### Results for crystals that contain arsenic: longitudinal speed of sound, minimum optical phonon frequency and Debye temperature

The table below lists the longitudinal speed of sound, minimum optical phonon frequency and Debye temperature of 19 crystals that contain arsenic. All values were calculated with PET-MAD-S 1.6 in UPET 0.3.1.

| crystal | longitudinal speed of sound (km/s) | min. optical phonon at Γ (cm⁻¹) | elastic Debye temperature (K) |
|---|---|---|---|
| In6Sb3As2P (Cm) | 3.817 | 34.19 | 216 |
| In3SbAsP (Imm2) | 4.040 | 47.22 | 233 |
| Si3As3N (P6_3/m) | 5.870 | 62.42 | 388 |
| Ba2AuPtAs2 (P-6m2) | 3.408 | 48.79 | 208 |
| HfMoAs4 (Cm) | 4.747 | 97.22 | 344 |
| AlIn3Sb3As (R3m) | 3.822 | 40.23 | 215 |
| TaNbW2As8 (Cm) | 4.805 | 70.69 | 358 |
| TaAs (I4_1md) | 4.723 | 116.78 | 350 |
| In5Sb2As3 (Imm2) | 3.773 | 39.25 | 213 |
| In7Sb2As4P (R3m) | 3.911 | 22.72 | 223 |
| Al4As3P (Pmm2) | 6.103 | 89.51 | 412 |
| In6AsP5 (C222) | 4.562 | 60.17 | 272 |
| Ca3Ag3AsP2 (P-6) | 4.809 | 71.33 | 338 |
| Al5Sb2As2P (Cm) | 5.394 | 62.96 | 350 |
| Ga6SbAs5 (P31m) | 4.610 | 60.51 | 311 |
| CdPbAs2 (I-42d) | 3.407 | 39.79 | 186 |
| Lu4As3P (Pm-3m) | 4.532 | 84.00 | 327 |
| AlIn2SbAs2 (P3m1) | 4.146 | 36.09 | 242 |
| CsHg4As3 (P4/mmm) | 2.092 | -34.12 | 116 |

In most pairs of crystals, the one with the higher minimum optical phonon frequency also has the higher Debye temperature. Ba2AuPtAs2 and AlIn2SbAs2 go against this tendency: Ba2AuPtAs2 has the higher minimum optical phonon frequency (48.79 cm⁻¹ against 36.09 cm⁻¹), yet its Debye temperature is lower, 208 K against 242 K. The comparison of HfMoAs4 with Si3As3N shows yet another exception of the same kind. With 97.22 cm⁻¹, HfMoAs4 has the higher minimum optical phonon frequency (against 62.42 cm⁻¹ for Si3As3N), and still its Debye temperature, 344 K, is lower than the 388 K obtained for Si3As3N. The minimum optical phonon frequency spans from -34.12 cm⁻¹ for CsHg4As3 to 116.78 cm⁻¹ for TaAs. By convention, the table gives imaginary phonon frequencies as negative values. A structure with an imaginary frequency is not stable in the form in which it was computed. Not all of the crystals here are known to be makeable. Some exist only on paper, and the calculations do not settle the question.